For 10 crystals that contain silicon, the following table gives the densities of states near the Fermi level as calculated with rSCAN in VASP. All calculations start from crystal structures relaxed with PBE. The mean atomic mass is fixed by the formula, so it is not a calculated result like the rest.

```
crystal,structure,mean atomic mass (u),DOS within 0.2 eV of the Fermi level (states/eV per atom)
NiSi,Pnma,43,0.272
ZrTiSi2,Pmn2_1,49,0.270
Ti2Ni3PtSi2,Pm,65,0.440
PdSi,P2_13,67,0.294
SiGe2Sn,P3m1,73,0.049
HfNbSiGe,Pmmm,93,0.467
NiPtIr2Si4,Pm,94,0.224
CoPtIr2Si4,Pm,94,0.215
PtSi,P2_13,112,0.209
Ta2SiGe,Pmmm,116,0.408
```

Sorting by mean atomic mass leaves the density of states near the Fermi level scattered without a clear pattern.